For 12 crystals of space group P3m1 that contain sulfur, we calculated the lattice parameter a, formation energy and density with PBE+D3(BJ), running the unnamed code. Here is what came out. The mean atomic mass is given by the formula of each crystal and is not an output of the calculations.

```
crystal     a (Å)  mean atomic mass (u)  formation energy (eV/atom)  density (g/cm³)
Pt2Se3S      3.72                   110                      -0.395             9.55
TlAuS2       4.17                   116                      -0.042             7.63
Hf3TeSe4S    3.71                   112                      -1.298             7.62
AuBiS2       4.20                   118                      -0.019             7.41
Ta3RuSeS7    3.32                    79                      -0.918             7.26
TaNbSe3S     3.39                    90                      -0.917             7.24
Ta3MoSeS7    3.28                    79                      -1.077             6.94
Mo4TeSe4S3   3.25                    77                      -0.730             6.64
Nb3MoSeS7    3.28                    57                      -1.075             5.01
GaIn3Se2S2   3.88                    80                      -0.533             4.98
Zr5Se3S7     3.66                    61                      -1.575             4.50
Ga3InSeS3    3.70                    62                      -0.636             4.42
```

On the whole, the mean atomic mass follows the lattice parameter a upward, although some crystals may not fit the trend. A case that breaks the pattern is Zr5Se3S7 next to Ta3MoSeS7. Its lattice parameter a is larger, 3.66 Å compared with 3.28 Å, and still its mean atomic mass is lower, 61 u compared with 79 u. With a lattice parameter a of 3.71 Å for Hf3TeSe4S and 3.70 Å for Ga3InSeS3, the two are close, yet the mean atomic mass is 112 u for Hf3TeSe4S and 62 u for Ga3InSeS3.